Crystals of two elements: density, formation energy and volume per atom

This section collects density, formation energy and volume per atom for 9 crystals of two elements. The values are results of PBE+rVV10L calculations carried out with VASP. The mean atomic mass requires no calculation of the crystal. It is obtained from the formula alone.

```
crystal,structure,density (g/cm³),formation energy (eV/atom),mean atomic mass (u),volume per atom (Å³)
Si5Ge,P3m1,2.831,0.015,35.5,20.83
SnC,zinc blende,6.608,0.728,65.4,16.42
InP,rock salt,5.784,-0.012,72.9,20.93
Cu3Sn,Pmmn,8.916,-0.020,77.3,14.40
Cd3P2,Pn-3m,5.509,0.157,79.8,24.07
WGe2,I4/mmm,11.847,0.034,109.7,15.38
IrSi,Pnma,12.776,-0.689,110.2,14.32
IrSn2,fluorite,10.888,-0.326,143.2,21.84
Bi5Sb3,R3m,8.581,0.001,176.3,34.11
```

There is a general tendency for the mean atomic mass to be higher in crystals whose density is higher. Not every pair follows the rule. For WGe2 the density is 11.847 g/cm³ and for Bi5Sb3 it is 8.581 g/cm³, yet the mean atomic mass of WGe2 (109.7 u) is lower than that of Bi5Sb3 (176.3 u). The lower density of Bi5Sb3 comes entirely from the room its atoms occupy. Its volume per atom is 34.11 Å³, whereas that of WGe2 is 15.38 Å³, and this more than offsets the heavier atoms of Bi5Sb3, because density is mean atomic mass divided by volume per atom. At the upper end of the density column stands IrSi with 12.776 g/cm³. At the lower end stands Si5Ge with 2.831 g/cm³.